### Calculated volume per atom, bulk modulus and Young's modulus of crystals that contain oxygen

The table below lists the volume per atom, bulk modulus and Young's modulus of 12 crystals that contain oxygen, as calculated with MACE-MPA-0 in MACE 0.3.16.

| crystal | structure | volume per atom (Å³) | bulk modulus (GPa) | Young's modulus (GPa) |
|---|---|---|---|---|
| LaTiAlPbO6 | P4_2/mmc | 11.85 | 183 | 256.30 |
| BaTaAlPbO6 | F-43m | 12.81 | 163 | 223.01 |
| ZnAl4CdO8 | C2/m | 10.39 | 186 | 220.48 |
| Ta2NbRuO8 | Cmmm | 11.83 | 209 | 179.91 |
| HfTiTa2O8 | Immm | 11.90 | 202 | 204.19 |
| NbTlO4 | Cmmm | 13.89 | 131 | 130.80 |
| SiSn3O8 | P2/m | 11.38 | 196 | 253.52 |
| HfTiSiGeO8 | Pm | 10.22 | 212 | 296.56 |
| YAl6InO12 | P1 | 11.11 | 156 | 181.27 |
| RbLiNb2O6 | R3 | 16.96 | 43 | 48.20 |
| Ba2TiRuO6 | Amm2 | 13.41 | 134 | 163.55 |
| MgSc4ZnO8 | F-43m | 12.25 | 149 | 182.07 |

The Young's modulus is highest for HfTiSiGeO8, at 296.56 GPa, and lowest for RbLiNb2O6, at 48.20 GPa. A higher Young's modulus is, for the most part, accompanied by a higher bulk modulus. One departure concerns BaTaAlPbO6 and Ta2NbRuO8. With a Young's modulus of 223.01 GPa, BaTaAlPbO6 exceeds Ta2NbRuO8 (179.91 GPa), while its bulk modulus, at 163 GPa, is lower than that of Ta2NbRuO8, at 209 GPa. Of the crystals in the table, 3 contain niobium. Their mean Young's modulus is 119.64 GPa, while that of the remaining crystals is 220.11 GPa.